Formation energy and mean nearest-neighbour distance in crystals that contain zirconium

The table below lists the formation energy and mean nearest-neighbour distance of 12 crystals that contain zirconium, all calculated with PET-OMat-S in UPET 0.3.1.

| crystal | structure | formation energy (eV/atom) | mean nearest-neighbour distance (Å) |
|---|---|---|---|
| Sc2ZrN3 | Immm | -1.97 | 2.27 |
| Zr2InSe3 | P-3m1 | -1.01 | 2.84 |
| ZrCuSi2 | P4/nmm | -0.52 | 2.56 |
| ZrNiSi2Ge2 | C2 | -0.13 | 2.62 |
| Zr3Ag3Hg2 | Pmm2 | 0.02 | 2.96 |
| YZr2Al3Ni3 | Cm | -0.63 | 2.59 |
| Zr2Ta3N5 | R-3m | -1.28 | 2.23 |
| Zr4Ni7Ge6 | Im-3m | -0.63 | 2.54 |
| ZrVNi4 | C2/m | -0.28 | 2.49 |
| ZrHfCr2N4 | P2/m | -1.12 | 2.15 |
| Zr4C3N | R-3m | -1.18 | 2.32 |
| ZrSi2N4 | P2_1/m | -1.16 | 1.79 |

No crystal here exceeds Zr3Ag3Hg2 in formation energy, which reaches 0.02 eV/atom, and none falls below Sc2ZrN3, at -1.97 eV/atom. As a rule of thumb, the formation energy follows the mean nearest-neighbour distance here. A crystal whose mean nearest-neighbour distance is larger mostly has a formation energy that is higher. Compare Zr2InSe3 and ZrVNi4: the mean nearest-neighbour distance is larger for Zr2InSe3 (2.84 Å, against 2.49 Å), while the formation energy is lower (-1.01 eV/atom, against -0.28 eV/atom).